### Crystals that contain niobium compared by elastic constant C33, shear modulus and bulk modulus

I ran PET-MAD-S 1.6 calculations in UPET 0.3.1 for 8 crystals that contain niobium, and the table collects the resulting elastic constant C33, shear modulus and bulk modulus.

| crystal | structure | C33 (GPa) | shear modulus (GPa) | bulk modulus (GPa) |
|---|---|---|---|---|
| Ta2NbW2C5 | R-3m | 416 | 142.8 | 279.5 |
| Zr2Ti2NbWN6 | P3m1 | 338 | 92.2 | 231.2 |
| TaNb6C7 | P-6m2 | 680 | 76.5 | 227.1 |
| Nb4Si2CN | P-3m1 | 358 | 105.5 | 209.0 |
| NbSi4C5 | R3m | 476 | 131.1 | 204.9 |
| TiNbRu2 | P4/mmm | 297 | 83.2 | 168.8 |
| TiTaNbAl5 | P4/mmm | 188 | 51.7 | 120.8 |
| Nb2PbO6 | P-31m | 94 | 41.5 | 100.5 |

Crystals with a higher bulk modulus mostly turn out to have a higher elastic constant C33 as well. The tendency does not hold for Zr2Ti2NbWN6 compared with NbSi4C5. Although the bulk modulus of Zr2Ti2NbWN6 is higher (231.2 GPa against 204.9 GPa), its elastic constant C33, 338 GPa, is lower than the 476 GPa of NbSi4C5. Zr2Ti2NbWN6 and TaNb6C7 have almost the same bulk modulus, 231.2 GPa and 227.1 GPa, but clearly different elastic constants C33: 338 GPa and 680 GPa.